Debye temperature, Young's modulus, elastic constant C44 and minimum optical phonon frequency of crystals of three elements from calculation

The Debye temperature, Young's modulus, elastic constant C44 and minimum optical phonon frequency shown in the table for 13 crystals of three elements are not measured but computed, using PBEsol as implemented in the unnamed code.

| crystal | elastic Debye temperature (K) | Young's modulus (GPa) | C44 (GPa) | min. optical phonon at Γ (cm⁻¹) |
|---|---|---|---|---|
| WPbSe4 (I4_1/a) | 122.37 | 23.71 | 6 | 21.1 |
| CaNiCl3 (cubic perovskite) | 259.72 | 41.78 | 8 | −117.0 |
| InAuTe2 (R3m) | 135.72 | 33.22 | 9 | 23.8 |
| AlGaS5 (I-4) | 365.36 | 64.28 | 20 | 113.5 |
| Ca6SeS5 (P-62m) | 418.83 | 92.78 | 37 | 123.4 |
| Y3CuN (Pm-3m) | 330.41 | 107.16 | 41 | 63.8 |
| Nb5Cr4W (P4/mmm) | 357.73 | 179.94 | 43 | 41.1 |
| Ta2Al5Pt (P4/mmm) | 348.94 | 165.61 | 57 | 66.9 |
| Ti2CuRh (P4/mmm) | 319.00 | 112.46 | 60 | 98.2 |
| Zr6GeBi2 (P-62m) | 296.45 | 140.96 | 63 | 74.0 |
| NbRuGe (P-6m2) | 416.91 | 246.46 | 70 | 116.4 |
| ZrTiGe (R3m) | 290.33 | 88.61 | 75 | 194.2 |
| TiAl2Rh (P4/mmm) | 467.86 | 179.97 | 111 | 145.5 |

Of all the crystals in the table, ZrTiGe has the highest minimum optical phonon frequency, at 194.2 cm⁻¹, whereas CaNiCl3 has the lowest minimum optical phonon frequency, at −117.0 cm⁻¹. On the whole, the elastic constant C44 and the minimum optical phonon frequency rise together: where the elastic constant C44 is higher, the minimum optical phonon frequency is mostly higher too, with some exceptions. Compare Zr6GeBi2 with Ca6SeS5: Zr6GeBi2 has the higher elastic constant C44, 63 GPa against 37 GPa, while its minimum optical phonon frequency of 74.0 cm⁻¹ is lower than the 123.4 cm⁻¹ of Ca6SeS5. The same reversal appears when Nb5Cr4W is compared with AlGaS5. The elastic constant C44 of Nb5Cr4W, 43 GPa, is higher than that of AlGaS5, 20 GPa, whereas the minimum optical phonon frequency of Nb5Cr4W is lower, at 41.1 cm⁻¹ against 113.5 cm⁻¹.

Negative entries in this table of phonon frequencies stand for imaginary frequencies, and their presence shows that the structure is not stable in this form.